The table lists the formation energy, band gap and volume per atom of 11 crystals of space group I-4m2. I calculated all values with PBE+D3(BJ) in GPAW 26.7.0.

| crystal | formation energy (eV/atom) | band gap (eV) | volume per atom (Å³) |
|---|---|---|---|
| In3SbP2 | −0.118 | 0.00 | 28.34 |
| In3SbAs2 | −0.122 | 0.00 | 30.38 |
| Ga3BiAs2 | −0.139 | 0.00 | 25.89 |
| Ga3BiP2 | −0.155 | 0.00 | 23.94 |
| In3As2P | −0.187 | 0.00 | 27.41 |
| GaIn2As3 | −0.210 | 0.00 | 26.57 |
| Ga3As2P | −0.325 | 0.80 | 22.29 |
| ZnHg2SeS2 | −0.412 | 0.00 | 24.68 |
| BeHg2SeS2 | −0.419 | 0.16 | 22.30 |
| SiSn2O2 | −0.422 | 0.00 | 18.73 |
| Al2GaAs2P | −0.424 | 1.41 | 22.05 |

- Crystals with a higher formation energy mostly have a larger volume per atom as well.
- The tendency does not hold for Ga3BiAs2 and In3As2P. With −0.139 eV/atom against −0.187 eV/atom, Ga3BiAs2 has the higher formation energy, but its volume per atom, 25.89 Å³, is smaller than that of In3As2P, 27.41 Å³.
- The volume per atom is largest for In3SbAs2 (30.38 Å³) and smallest for SiSn2O2 (18.73 Å³).
- Crystals that contain indium (4 of them) average 28.18 Å³ in volume per atom, while the others average 22.84 Å³.

Band gaps calculated with PBE+D3(BJ) are usually smaller than measured ones.